### Calculated ionisation energy, mean nearest-neighbour distance, surface energy and band gap for films that contain aluminium

Below are 9 films that contain aluminium. For each, ionisation energy, mean nearest-neighbour distance, surface energy and band gap were computed with PBEsol in Quantum ESPRESSO.

| crystal | crystal structure | film | ionisation energy (eV) | mean nearest-neighbour distance (Å) | surface energy (J/m²) | band gap (eV) |
|---|---|---|---|---|---|---|
| Al2O3(110) | C2/m | 5.7 Å | 7.32 | 1.7901 | 1.567 | 3.917 |
| Al3Ga2InN6(010) | Cm | 14.4 Å | 6.09 | 1.8932 | 2.081 | 2.145 |
| Al2PN(11-20) | P3m1 | 3.5 Å | 5.77 | 1.9109 | 0.496 | 2.596 |
| Sc2AlGa3N6(10-10) | P31m | 9.9 Å | 4.25 | 1.9207 | 1.552 | 2.013 |
| YAl2InN4(11-20) | R3m | 4.7 Å | 4.36 | 1.9257 | 1.256 | 0.986 |
| Y2AlGaN4(010) | Cm | 5.2 Å | 3.73 | 1.9533 | 1.099 | 1.189 |
| AlGaAsN(11-20) | P3m1 | 7.1 Å | 5.02 | 2.0030 | 0.186 | 0.522 |
| AlGaInP3(11-20) | P3m1 | 4.0 Å | 5.68 | 2.3258 | 0.656 | 1.905 |
| AlIn2P3(010) | Cc | 18.2 Å | 5.39 | 2.4139 | 0.831 | 1.112 |

Crystals with a larger band gap tend to have a higher ionisation energy. Exceptions exist. Take Sc2AlGa3N6(10-10): its band gap, 2.013 eV, is larger than that of AlIn2P3(010), 1.112 eV. Yet its ionisation energy, 4.25 eV, is lower than that of AlIn2P3(010), 5.39 eV. The highest ionisation energy belongs to Al2O3(110) (7.32 eV), and the lowest ionisation energy to Y2AlGaN4(010) (3.73 eV). Averaged over the 6 crystals that contain nitrogen, the ionisation energy is 4.87 eV. Over all other crystals it is 6.13 eV.